For 12 crystals of space group I4/mmm, the table reports elastic constant C13, elastic constant C33, maximum zone-centre phonon frequency without LO shift and elastic constant C12. All entries come from PET-OMAD-S calculations run in UPET.

| crystal | C13 (GPa) | C33 (GPa) | max. phonon at Γ, no LO shift (cm⁻¹) | C12 (GPa) |
|---|---|---|---|---|
| LaScPb | 36 | 92 | 191.9 | 9.0 |
| Ca2Sb | 18 | 97 | 223.7 | 15.8 |
| SrCd2Ge2 | 42 | 68 | 216.3 | 22.7 |
| La2Bi | 30 | 84 | 141.7 | 23.3 |
| AlTl5Bi6 | 38 | 49 | 112.7 | 46.3 |
| Ba2HfO4 | 65 | 188 | 525.0 | 55.9 |
| Pb3SeS2 | 11 | 131 | 176.7 | 59.8 |
| LiNi2P2 | 97 | 261 | 481.7 | 62.2 |
| LuRu2Si2 | 114 | 236 | 428.4 | 115.2 |
| ZrCo2Si2 | 119 | 323 | 505.4 | 127.1 |
| HfTi2N3 | 97 | 520 | 599.4 | 204.8 |
| ZrTa2C3 | 105 | 627 | 661.5 | 243.3 |

Across the table, maximum zone-centre phonon frequency without LO shift mostly increases along with elastic constant C33, so a higher elastic constant C33 tends to mean a higher maximum zone-centre phonon frequency without LO shift. For Pb3SeS2 (elastic constant C33 131 GPa, maximum zone-centre phonon frequency without LO shift 176.7 cm⁻¹) and SrCd2Ge2 (elastic constant C33 68 GPa, maximum zone-centre phonon frequency without LO shift 216.3 cm⁻¹), the tendency fails: the higher elastic constant C33 belongs to Pb3SeS2, yet its maximum zone-centre phonon frequency without LO shift is lower. ZrTa2C3 has the highest maximum zone-centre phonon frequency without LO shift in the table, at 661.5 cm⁻¹, and AlTl5Bi6 the lowest, at 112.7 cm⁻¹.